# Table of longitudinal speed of sound and formation energy, crystals of space group Cmmm

For 13 crystals of space group Cmmm I calculated longitudinal speed of sound and formation energy with PBE. The runs were done in VASP 6.6.1, and the results are in the table. The mean atomic mass is not a calculated result. It follows directly from the formula.

| crystal | longitudinal speed of sound (km/s) | mean atomic mass (u) | formation energy (eV/atom) |
|---|---|---|---|
| LiFeF4 | 5.2 | 23.13 | −2.4152 |
| TaInS2O2 | 5.2 | 65.31 | −1.3747 |
| ZnAg3 | 3.7 | 97.25 | −0.0232 |
| MgZnSe2 | 4.0 | 61.91 | −0.9370 |
| NbMo | 5.8 | 94.43 | −0.0830 |
| V4CN3 | 9.3 | 32.23 | −0.8784 |
| Si3GeO8 | 10.2 | 23.74 | −2.3478 |
| ScTaO4 | 6.9 | 48.32 | −3.1568 |
| TaMo | 4.9 | 138.45 | −0.0957 |
| TiMo | 5.6 | 71.91 | −0.0799 |
| TaCr | 4.9 | 116.47 | 0.1505 |
| YNbO4 | 7.3 | 40.97 | −3.0615 |
| BiVO4 | 5.8 | 53.99 | −1.6466 |

There is an inverse tendency between mean atomic mass and longitudinal speed of sound. Where the mean atomic mass is higher, the longitudinal speed of sound is mostly lower. Compare ScTaO4 with LiFeF4: mean atomic mass 48.32 u against 23.13 u, so ScTaO4 has the higher mean atomic mass. Its longitudinal speed of sound, 6.9 km/s, is still higher than the 5.2 km/s of LiFeF4. Of all entries, Si3GeO8 has the highest longitudinal speed of sound, at 10.2 km/s. ZnAg3 has the lowest, at 3.7 km/s.